Below you will find 10 point defects in crystals that contain hafnium, together with their distance to the site's neighbours and density of states near the Fermi level. These numbers were calculated using VASP and r2SCAN.

| crystal | crystal structure | defect | mean distance to neighbours (Å) | DOS within 0.4 eV of the Fermi level (states/eV per atom) |
|---|---|---|---|---|
| HfTiN2 | P-3m1 | 12.5% C | 2.220 | 0.298 |
| HfN | rock salt | 6.25% Li | 2.256 | 0.276 |
| Hf4CN3 | Cmmm | Mo-doped, cell of 32 atoms | 2.296 | 0.243 |
| ZrHf2N2 | R3m | H-doped, cell of 35 atoms | 2.333 | 0.388 |
| Hf2TlC | P6_3/mmc | 25% S | 2.541 | 0.344 |
| HfAl2 | cubic Laves | 3.12% Au | 2.599 | 0.328 |
| Hf2Ti2AlN3 | P6_3/mmc | 16.7% As | 2.687 | 0.343 |
| HfReSi | P-62m | 11.1% Ga | 2.707 | 0.332 |
| HfZn2 | cubic Laves | Zr-doped, cell of 24 atoms | 3.060 | 0.876 |
| HfW2 | cubic Laves | Sc-doped, cell of 24 atoms | 3.185 | 0.459 |

Of the crystals in the table, Sc-doped HfW2 has the largest distance to the site's neighbours, at 3.185 Å, and HfTiN2 with 12.5% C has the smallest, at 2.220 Å. In most cases, a crystal whose distance to the site's neighbours is larger also has a higher density of states near the Fermi level. Compare HfReSi with 11.1% Ga with H-doped ZrHf2N2. Although HfReSi with 11.1% Ga has the larger distance to the site's neighbours of the two (2.707 Å and 2.333 Å), its density of states near the Fermi level of 0.332 states/eV per atom is lower than the 0.388 states/eV per atom of H-doped ZrHf2N2. Averaged over the 5 crystals that contain nitrogen, the distance to the site's neighbours is 2.358 Å, compared with 2.818 Å for the remaining crystals.